Table of change in volume per atom and maximum gap near the Fermi level for point defects in crystals that contain carbon

Below are 9 point defects in crystals that contain carbon with their change in volume per atom and maximum gap near the Fermi level. The values come from r2SCAN calculations in GPAW.

```
crystal	crystal structure	defect	change in volume (%)	max. gap near the Fermi level (eV)
C	diamond	Si-doped, cell of 32 atoms	5.2	3.97
CaCd2C3N6	C2/m	16.7% O	8.6	2.22
GeC	P3m1	N-doped, cell of 30 atoms	-0.1	2.04
Si4GeC5	Imm2	25% B	-6.7	1.32
SiC	P6_3mc	6.25% Ni	0.4	1.02
Be2C	antifluorite	P-doped, cell of 24 atoms	8.4	0.81
Na2PdC2	P-3m1	P-doped, cell of 30 atoms	3.9	0.75
K2PtC2	P-3m1	25% B	5.0	0.73
MgAl2C2	P-3m1	25% P	13.9	0.48
```

No clear link between the change in volume per atom and the maximum gap near the Fermi level can be seen here. The extremes of maximum gap near the Fermi level are Si-doped C with 3.97 eV and MgAl2C2 with 25% P with 0.48 eV.